Sheets that contain sulfur: calculated electron affinity, band gap and ionisation energy

The following table gives the electron affinity, band gap and ionisation energy for 11 sheets that contain sulfur. These values come from r2SCAN+rVV10 calculations carried out in VASP 6.6.1. All structures used here were relaxed beforehand with PBE+D3(BJ).

\begin{tabular}{lrrrr}
\hline
crystal & form & electron affinity (eV) & band gap (eV) & ionisation energy (eV) \\
\hline
Sb2S2IBr & single layer & 3.794 & 2.1 & 5.875 \\
GeS2 & single layer & 4.055 & 1.8 & 5.882 \\
MoS2 & parallel, S over S & 4.231 & 1.7 & 5.899 \\
InS & turned 180°, S over In & 4.547 & 1.9 & 6.401 \\
NiPS3 & 2 layers & 4.944 & 0.7 & 5.639 \\
Hf2SeS3 & single layer & 5.115 & 1.2 & 6.271 \\
HfS2 & 2 layers & 5.194 & 1.5 & 6.656 \\
MnS2 & single layer & 5.305 & 0.8 & 6.093 \\
ZrHfS4 & 3 layers & 5.355 & 1.3 & 6.667 \\
HfSn2S6 & single layer & 5.795 & 1.4 & 7.148 \\
ZrSnS4 & 3 layers & 6.443 & 0.4 & 6.861 \\
\hline
\end{tabular}

ZrSnS4 has the largest electron affinity in the table, and Sb2S2IBr has the smallest electron affinity. Where the electron affinity is larger, the ionisation energy is usually higher too. The trend does not hold for NiPS3 and GeS2. Although the electron affinity of NiPS3 is larger (4.944 eV compared with 4.055 eV), its ionisation energy is lower, at 5.639 eV against 5.882 eV. The comparison of MnS2 with InS gives another counterexample. Of the two, MnS2 has the larger electron affinity, 5.305 eV against 4.547 eV. Its ionisation energy, however, is lower than that of InS, 6.093 eV against 6.401 eV.